### Formation energy and volume per atom of crystals that contain nickel

I ran r2SCAN calculations in the unnamed code for 6 crystals that contain nickel, and the table collects their formation energy and volume per atom. The mean atomic mass is not a calculated result. It follows from the formula.

| crystal | structure | mean atomic mass (u) | formation energy (eV/atom) | volume per atom (Å³) |
|---|---|---|---|---|
| Ni3S4 | Fd-3m | 43.47 | -0.50 | 14.8 |
| NiRuSi2 | Pmn2_1 | 53.98 | -0.60 | 12.7 |
| NiCu2 | fluorite | 61.93 | 0.49 | 13.2 |
| Ni2PdPtSi4 | Pm | 66.40 | -0.53 | 13.5 |
| Hf3CoNiSi3 | Cmc2_1 | 92.17 | -0.86 | 15.0 |
| Ni3Sn2Te2 | R-3m | 95.53 | -0.04 | 19.3 |

On the whole, volume per atom rises with mean atomic mass in this table, with some exceptions. NiCu2 does not fit the trend. Compared with Ni3S4, its mean atomic mass is higher (61.93 u against 43.47 u), while its volume per atom is smaller (13.2 Å³ against 14.8 Å³).

Volume per atom ranges from 12.7 Å³ for NiRuSi2 up to 19.3 Å³ for Ni3Sn2Te2. For the crystals that contain silicon, 3 in all, the volume per atom averages 13.7 Å³. For the remaining ones it averages 15.8 Å³.